### A table of formation energy, density and volume per atom for crystals that contain zinc

The following table gives calculated values for the formation energy, density and volume per atom of 20 crystals that contain zinc. The calculations were carried out in MACE with MACE-MPA-0. Only the mean atomic mass is not a calculated quantity here, as it follows from the formula.

```
crystal	formation energy (eV/atom)	mean atomic mass (u)	density (g/cm³)	volume per atom (Å³)
ZnCdTe2 (P-4m2)	-0.483	108.2	5.4	33.17
Zn2Cd2Te2SeS (Pmm2)	-0.554	90.2	5.2	28.81
MnZnSe2 (P-6m2)	-0.453	69.6	4.9	23.70
Mg3Zn5SeS7 (P3m1)	-1.017	44.0	3.4	21.78
Zn3CdS4 (P3m1)	-0.750	54.6	4.2	21.63
Zn3Be3TeSe5 (Cm)	-0.628	62.1	4.8	21.53
ZnPbO2 (P3_121)	-1.258	76.1	7.7	16.37
Zn3Pt3As2 (Pmm2)	-0.181	116.4	12.1	15.96
ZnGeO3 (Ibam)	-1.702	37.2	4.2	14.63
Zn5Cd2Ni5 (P-3m1)	-0.019	70.4	8.0	14.61
CaZr2ZnO6 (P4/mmm)	-2.601	38.4	4.5	14.26
Zn4TeO7 (F-43m)	-1.360	41.8	5.0	13.81
La2ZrZnO6 (R-3)	-3.131	53.0	6.4	13.75
MgZn2CdO4 (R3m)	-1.724	41.4	5.1	13.42
ZnSnN2 (P-6m2)	0.187	53.0	6.7	13.12
Zn5CdO6 (Cm)	-1.485	44.6	5.7	13.09
Zn6CuO7 (Imm2)	-1.405	40.6	5.4	12.38
ZnGaAuO4 (R3m)	-1.106	56.6	7.6	12.29
ZnNi2Cu (Heusler)	-0.098	61.6	8.7	11.77
Mg8ZnCdO10 (C2/m)	-2.497	26.6	4.4	10.13
```

Broadly speaking, the mean atomic mass increases with the formation energy in this set, so that a higher formation energy generally means a higher mean atomic mass. The trend does not hold for ZnSnN2 and ZnPbO2. Although the formation energy of ZnSnN2 is higher (0.187 eV/atom compared with −1.258 eV/atom), its mean atomic mass of 53.0 u is lower than the 76.1 u of ZnPbO2. It is useful to divide the table into two groups. For the 10 crystals that contain oxygen, the mean formation energy is −1.827 eV/atom. For the other crystals it is −0.400 eV/atom.

These results do not settle whether each crystal can be made in practice. Some of the crystals considered here exist only on paper.